The table lists the density of states near the Fermi level and distance to the site's neighbours of 9 point defects in crystals that contain lead. All values were calculated with r2SCAN in VASP 6.6.1.

| crystal | crystal structure | defect | DOS within 0.4 eV of the Fermi level (states/eV per atom) | mean distance to neighbours (Å) |
|---|---|---|---|---|
| Ag5Pb2O6 | P-31m | In-doped, cell of 26 atoms | 0.064 | 2.1938 |
| SiGe2Pb | Pmm2 | Ga-doped, cell of 32 atoms | 0.123 | 2.4403 |
| TaPbSe2 | P-6m2 | 25% W | 0.225 | 2.5615 |
| NbPbO3 | cubic perovskite | 25% In | 0.280 | 2.9115 |
| PdPb2 | I4/mcm | 25% Pt | 0.453 | 2.9789 |
| GeSnPb2 | R3m | 14.3% Sb | 0.199 | 2.9940 |
| NaPb3 | Cu3Au type | 16.7% In | 0.428 | 3.4340 |
| YPb3 | Cu3Au type | 25% Ca | 0.510 | 3.4683 |
| Ba5Al5Pb | P-6m2 | Sr-doped, cell of 33 atoms | 0.369 | 3.5033 |

Crystals with a higher density of states near the Fermi level tend to have a larger distance to the site's neighbours. The trend is not strict. NbPbO3 with 25% In and GeSnPb2 with 14.3% Sb run against this trend. NbPbO3 with 25% In has the higher density of states near the Fermi level (0.280 states/eV per atom against 0.199 states/eV per atom). Yet its distance to the site's neighbours is smaller, at 2.9115 Å against 2.9940 Å.